**Point defects in crystals that contain oxygen: maximum gap near the Fermi level and maximum atomic spin moment**

Here you will find 14 point defects in crystals that contain oxygen, each with its maximum gap near the Fermi level and maximum atomic spin moment as calculated in VASP at the SCAN level. All calculations start from structures that had already been relaxed with PBEsol.

| crystal | crystal structure | defect | max. gap near the Fermi level (eV) | max. spin moment of an atom (μB) |
|---|---|---|---|---|
| CrFeO3 | R32 | Mn-doped, cell of 40 atoms | 0.76 | 3.98 |
| BaSrTi2O6 | Pm | 25% V | 1.16 | 0.84 |
| LiAlO2 | R-3m | 25% Cd, +1% biaxial strain in the (0001) plane | 4.71 | 0.14 |
| Al2GaInO6 | R3 | Ga vacancy, cell of 39 atoms | 3.11 | 0.48 |
| KLaO2 | R-3m | K vacancy, cell of 27 atoms | 4.50 | 0.09 |
| TiGeO3 | – | Al-doped, sheet, cell of 30 atoms | 1.93 | 0.16 |
| Sr2HfTiO6 | I4/m | 16.7% N | 1.72 | 0.56 |
| LaNbO4 | I4_1/a | La vacancy, cell of 23 atoms | 3.55 | 0.49 |
| BaSnO3 | cubic perovskite | 25% V | 2.12 | 1.03 |
| CeO2 | fluorite | Ce vacancy, cell of 23 atoms | 1.58 | 0.41 |
| LiTaO3 | R3c | Ta-on-Li antisite, cell of 40 atoms | 2.91 | 0.70 |
| ZrHfO4 | P-4m2 | 6.25% N, −1% biaxial strain in the (001) plane | 3.24 | 0.48 |
| Li2WO4 | spinel | Ta-doped, cell of 28 atoms | 4.73 | 0.16 |
| Ba5SrO6 | C2/m | Ba vacancy (site 1 of 3), cell of 23 atoms | 2.93 | 0.26 |

Mn-doped CrFeO3 has the largest maximum atomic spin moment in the table, at 3.98 μB, and the K vacancy in KLaO2 the smallest, at 0.09 μB. As a rule, the maximum gap near the Fermi level goes down as the maximum atomic spin moment goes up, though not in every case. The La vacancy in LaNbO4 does not fit this tendency. Its maximum atomic spin moment is larger than that of Al-doped TiGeO3 (0.49 μB against 0.16 μB), yet its maximum gap near the Fermi level is larger (3.55 eV against 1.93 eV). The same break in the trend shows up for the Ta-on-Li antisite in LiTaO3 and the Ce vacancy in CeO2. Although the Ta-on-Li antisite in LiTaO3 has the larger maximum atomic spin moment of the two (0.70 μB versus 0.41 μB), its maximum gap near the Fermi level (2.91 eV) is larger than that of the Ce vacancy in CeO2 (1.58 eV).